**Calculated distance to the site's neighbours, substitution energy and change in volume per atom for germanium-doped crystals that contain phosphorus**

The table lists the distance to the site's neighbours, substitution energy and change in volume per atom of 10 germanium-doped crystals that contain phosphorus, all calculated with PET-OMAD-S in UPET 0.3.1.

| crystal | crystal structure | defect | mean distance to neighbours (Å) | substitution energy (eV) | change in volume (%) |
|---|---|---|---|---|---|
| CaCuP | P6_3/mmc | Ge-doped, cell of 24 atoms | 2.360 | 1.50 | 1.513 |
| In4AsP3 | P-43m | Ge-doped, cell of 32 atoms | 2.577 | 1.17 | 0.796 |
| Ru4AsP | P4mm | Ge-doped, cell of 24 atoms | 2.572 | -0.09 | -0.138 |
| Ca3Ag3BiP2 | P-6 | Ge-doped, cell of 27 atoms | 2.904 | 1.03 | 0.873 |
| Ga2InP3 | Cm | Ge-doped, −3.6% biaxial strain in the (11-20) plane, cell of 24 atoms | 2.426 | 1.31 | 0.611 |
| In4As3P | P-43m | Ge-doped, cell of 32 atoms | 2.582 | 1.08 | 0.151 |
| In6AsP5 | P3m1 | Ge-doped, cell of 36 atoms | 2.579 | 1.24 | 0.685 |
| InTlP2 | Cm | Ge-doped, −2% biaxial strain in the (11-20) plane, cell of 36 atoms | 2.385 | 0.42 | -0.537 |
| Al3Ga2InP6 | Pm | Ge-doped, cell of 24 atoms | 2.365 | 0.88 | 0.060 |
| Ba3Zn3P2TeO14 | P321 | Ge-doped, cell of 46 atoms | 1.758 | 4.03 | 0.964 |

Among these crystals, Ge-doped Ru4AsP has the lowest substitution energy, -0.09 eV, and Ge-doped Ba3Zn3P2TeO14 the highest, 4.03 eV. The substitution energy and the change in volume per atom largely go together: a higher substitution energy usually comes with a larger change in volume per atom. Ge-doped Ga2InP3 and Ge-doped Ca3Ag3BiP2 provide a counterexample. The substitution energy of Ge-doped Ga2InP3 is higher (1.31 eV against 1.03 eV), but the change in volume per atom of Ge-doped Ga2InP3 is smaller (0.611 % against 0.873 %).